Films that contain sulfur: density of states near the Fermi level and mean nearest-neighbour distance

Below are the density of states near the Fermi level and mean nearest-neighbour distance of 11 films that contain sulfur. We calculated them with PBEsol, using VASP 6.6.1.

```
crystal,crystal structure,film,DOS within 0.2 eV of the Fermi level (states/eV per atom),mean nearest-neighbour distance (Å)
In3TeSeS(11-20),P3m1,6.2 Å,0.19,2.72
ScSn2S3(001),–,"8 Å, Sn at the surface",0.44,2.64
LaS(001),rock salt,14.5 Å,0.44,2.85
LuS(001),rock salt,10.6 Å,0.46,2.62
ZnNiS4(010),P2_1/c,11.4 Å,0.46,2.17
LuSc2S3(110),–,"11 Å, Lu at the surface",0.52,2.56
V4GaS8(001),F-43m,9.5 Å,0.62,2.25
CoSbS(100),Pmn2_1,9.1 Å,0.70,2.23
NbVS4(100),Cmmm,16.4 Å,0.73,2.32
TaReTe2S2(110),Imm2,5.1 Å,0.78,2.46
CoNiS2(10-10),P-3m1,5.8 Å,0.89,2.23
```

Here density of states near the Fermi level and mean nearest-neighbour distance mostly move in opposite directions. A higher density of states near the Fermi level usually comes with a smaller mean nearest-neighbour distance. TaReTe2S2(110) is an exception. Its density of states near the Fermi level is higher than that of ZnNiS4(010) (0.78 states/eV per atom against 0.46 states/eV per atom). Yet its mean nearest-neighbour distance is larger: 2.46 Å against 2.17 Å.